The table lists the transverse speed of sound and bulk modulus of 9 crystals that contain molybdenum. All values were calculated with MACE-MPA-0 in MACE 0.3.16.

| crystal | transverse speed of sound (km/s) | bulk modulus (GPa) |
|---|---|---|
| MnMoS3 (P2_1/m) | 2.21 | 29.06 |
| ReWMo2As4P4 (P1) | 3.13 | 158.19 |
| Pd7RhMo (Fmm2) | 2.49 | 179.71 |
| MoSiGe (P3_212) | 4.07 | 208.04 |
| AlFe2Mo (Heusler) | 3.38 | 212.20 |
| Zr3Ti3MoN7 (Cm) | 4.02 | 249.83 |
| Nb7MoN8 (Pmm2) | 4.21 | 296.10 |
| W2Mo5 (C2/m) | 3.12 | 327.04 |
| WMo3N4 (Fdd2) | 4.42 | 421.10 |

Of all crystals listed, WMo3N4 has the highest bulk modulus (421.10 GPa). MnMoS3 has the lowest bulk modulus (29.06 GPa). Crystals with a higher transverse speed of sound tend to have a higher bulk modulus. The trend is not strict. An example against the trend is MoSiGe. Its transverse speed of sound of 4.07 km/s exceeds the 3.12 km/s of W2Mo5. Its bulk modulus of 208.04 GPa is nonetheless lower than that of W2Mo5, which is 327.04 GPa.